For 19 crystals of three elements, the table shows the Young's modulus, elastic constant C12 and Debye temperature. These were obtained from MACE-MPA-0 calculations in MACE.

```
crystal,Young's modulus (GPa),C12 (GPa),elastic Debye temperature (K)
NbCoRu2 (P4/mmm),249,198,413.5
TaAlN2 (P3m1),190,196,427.4
Ta3NbRu4 (I4/mmm),182,179,297.4
Ta2Co7Mo4 (R3m),235,159,396.1
Ti5SnN8 (R-3m),208,158,591.7
V4ZnC3 (P6_3/mmc),318,145,687.5
MgZn4O5 (R3m),116,98,429.3
Sc4C3N (Pm-3m),198,91,643.6
Sn2As2O7 (Fd-3m),189,82,498.7
YAsO3 (R3m),59,82,301.1
Cr3InN (Pm-3m),170,81,422.8
CaZnO2 (R3m),58,73,321.7
ScBS3 (R-3c),81,67,425.7
Sc3AlO (Pm-3m),154,57,546.8
Ga2GeSe (I-42d),46,41,216.2
Au2PbO4 (I4_1/a),84,37,235.9
Cu2PS4 (I-42m),47,21,282.2
Rb5Sr2As3 (I4/mmm),25,15,163.0
VMnAs2 (P-3m1),117,13,359.3
```

At the top of the range in Young's modulus stands V4ZnC3, with 318 GPa. At the bottom stands Rb5Sr2As3, with 25 GPa. Most crystals with a higher elastic constant C12 also have a higher Young's modulus. The rule is not strict.

Compare CaZnO2 with VMnAs2. The elastic constant C12 is higher for CaZnO2 (73 GPa) than for VMnAs2 (13 GPa). Still, the Young's modulus of CaZnO2 is lower, at 58 GPa against 117 GPa. The tendency also fails for YAsO3 and Sc3AlO. Of the two, YAsO3 has the higher elastic constant C12, 82 GPa against 57 GPa. Even so, its Young's modulus of 59 GPa is lower than the value of 154 GPa for Sc3AlO.